## Point defects in crystals that contain caesium, with calculated change in volume per atom, maximum atomic spin moment, gap between filled and empty levels and distance to the site's neighbours

The following 9 point defects in crystals that contain caesium were calculated with PBEsol in VASP, and the table reports their change in volume per atom, maximum atomic spin moment, gap between filled and empty levels and distance to the site's neighbours.

```
crystal,crystal structure,defect,change in volume (%),max. spin moment of an atom (μB),gap between filled and empty levels (eV),mean distance to neighbours (Å)
Cs2MnCl4,I4/mmm,"Cu-doped, cell of 28 atoms",-0.5,4.32,0.000,2.5310
CsRbIBr,P4/mmm,12.5% Te,-0.2,0.41,0.000,3.6604
CsSbP2O8,P-3,4.17% N,0.8,0.54,0.000,1.5915
CsAgO,I4/mmm,25% Pb,5.2,0.20,0.217,2.1974
Cs2InAgBr6,Fm-3m,8.33% Se,-0.2,0.35,0.026,2.6128
Cs6ZnSnS6,Cm,"P-doped, cell of 28 atoms",0.2,0.29,0.102,2.4487
Cs2PtH6,Fm-3m,"Cr-doped, cell of 36 atoms",0.0,2.05,0.000,1.6945
CsCSN,Pnma,12.5% B,-0.1,0.35,0.209,1.3164
CsI3,Pnma,"Se-doped, cell of 32 atoms",0.0,0.20,0.302,2.7577
```

The gaps between filled and empty levels and maximum atomic spin moments broadly run against each other: where the gap between filled and empty levels is larger, the maximum atomic spin moment is mostly smaller. CsCSN with 12.5% B and P-doped Cs6ZnSnS6 run counter to this tendency. CsCSN with 12.5% B has the larger gap between filled and empty levels of the two, 0.209 eV against 0.102 eV, but a larger maximum atomic spin moment, 0.35 μB against 0.29 μB.